Crystals that contain yttrium: Young's modulus and Debye temperature

Here are 13 crystals that contain yttrium with their Young's modulus and Debye temperature. The values come from SevenNet-0+D3(BJ) calculations run in SevenNet.

| crystal | structure | Young's modulus (GPa) | elastic Debye temperature (K) |
|---|---|---|---|
| Y2Cu3BiO6 | C2/m | 57 | 248.03 |
| YAgSO | Pmm2 | 69 | 271.93 |
| YScTa2O8 | P2 | 138 | 393.06 |
| YScTaNbO8 | P2 | 123 | 400.93 |
| La2YTaO7 | Cmmm | 173 | 426.46 |
| Y4AlGaIn4N10 | P2/m | 166 | 431.18 |
| Y3Al2In3N8 | Cm | 173 | 456.42 |
| Y2InN3 | Immm | 194 | 465.49 |
| La3YZr4O14 | R-3m | 200 | 500.43 |
| Y3ScAl4In4N12 | P3m1 | 193 | 504.31 |
| LaY3Zr4O14 | R-3m | 204 | 526.78 |
| YSc3Al4In4N12 | P3m1 | 204 | 538.25 |
| YAlO3 | cubic perovskite | 291 | 707.06 |

YAlO3 has the highest Debye temperature in the table at 707.06 K, and Y2Cu3BiO6 the lowest at 248.03 K. On the whole, Debye temperature goes up with Young's modulus: where the Young's modulus is higher, the Debye temperature tends to be higher too. Compare YScTa2O8 and YScTaNbO8: YScTa2O8 has a Young's modulus of 138 GPa and YScTaNbO8 one of 123 GPa, so YScTa2O8 has the higher Young's modulus. Its Debye temperature is lower, though: 393.06 K for YScTa2O8, 400.93 K for YScTaNbO8. Averaged over the 5 crystals that contain aluminium, the Debye temperature is 527.44 K. For the rest it is 404.14 K.